**Surface energy and minimum direct gap of films with (11-20) faces that contain sulfur**

This table holds surface energy and minimum direct gap for 11 films with (11-20) faces that contain sulfur. The values come from LDA calculations in SIESTA 5.4.2.

```
crystal	crystal structure	film	surface energy (J/m²)	minimum direct gap (eV)
MgSnCS(11-20)	R3m	5.7 Å	-0.08	0.4
CdHgS2(11-20)	R3m	8.3 Å	0.50	1.3
Mg4Se3S(11-20)	R3m	8.2 Å	0.63	2.9
MgZnSeS(11-20)	P3m1	12.1 Å	0.52	2.5
NaAlSeS(11-20)	R3m	5.4 Å	0.74	1.6
Zn2SeS(11-20)	R3m	5.9 Å	0.70	2.5
CdHgSeS(11-20)	R3m	6.4 Å	0.47	1.3
MgCdS2(11-20)	P3m1	8.1 Å	0.62	2.7
Ge2TeS(11-20)	R3m	8.0 Å	0.42	0.8
Li2S(11-20)	P6_3/mmc	5.8 Å	0.71	3.0
In2SiS(11-20)	R3m	8.5 Å	0.54	0.4
```

As a rule, a higher surface energy goes with a larger minimum direct gap in this table. One exception: NaAlSeS(11-20) has a higher surface energy than Mg4Se3S(11-20) (0.74 J/m² against 0.63 J/m²), while its minimum direct gap is smaller (1.6 eV against 2.9 eV).